## Table of density, formation energy and mean nearest-neighbour distance for crystals that contain germanium

This table holds calculated density, formation energy and mean nearest-neighbour distance for 14 crystals that contain germanium. The method is PET-OMat-S, and the program is UPET. The mean atomic mass is not a calculated result. It follows from the formula.

\begin{tabular}{lrrrrr}
\hline
crystal & structure & mean atomic mass (u) & density (g/cm³) & formation energy (eV/atom) & mean nearest-neighbour distance (Å) \\
\hline
CoNiGe2 & Pmn2\_1 & 65.7 & 8.1 & -0.26 & 2.346 \\
Si11Ge & R3 & 31.8 & 2.6 & 0.01 & 2.366 \\
Co2Ge & P6\_3/mmc & 63.5 & 9.1 & -0.09 & 2.375 \\
NiPd3Si2Ge2 & Pm & 72.4 & 7.9 & -0.44 & 2.422 \\
SiGeSn & Cm & 73.1 & 4.6 & 0.08 & 2.480 \\
Si2Ge3Sn5 & Cm & 86.8 & 4.9 & 0.08 & 2.595 \\
HfTaSiGe & Pmn2\_1 & 115.0 & 10.8 & -0.30 & 2.634 \\
Si3Ge3Sb8 & Pm & 91.2 & 4.5 & 0.32 & 2.687 \\
HfGe2 & Cmcm & 107.9 & 9.9 & -0.48 & 2.700 \\
Ga3Ge2 & P4/mbm & 70.9 & 5.9 & 0.17 & 2.723 \\
TaSiGe & I4mm & 93.9 & 10.0 & -0.26 & 2.733 \\
HfZn2Ge & P4/mmm & 95.5 & 9.6 & -0.31 & 2.798 \\
Ge3SnTe4 & Cmmm & 105.9 & 6.2 & -0.12 & 3.020 \\
Ca2Hg3Ge & R-3m & 125.8 & 8.3 & -0.30 & 3.137 \\
\hline
\end{tabular}

Crystals with a higher formation energy mostly have a lower density. TaSiGe and NiPd3Si2Ge2 go against this. TaSiGe has the higher formation energy, -0.26 eV/atom to -0.44 eV/atom, while its density of 10.0 g/cm³ is higher than the 7.9 g/cm³ of NiPd3Si2Ge2. The same thing happens with Ga3Ge2 and Si11Ge. The formation energy of Ga3Ge2 is higher (0.17 eV/atom against 0.01 eV/atom), but its density, 5.9 g/cm³, is higher than that of Si11Ge, which is 2.6 g/cm³.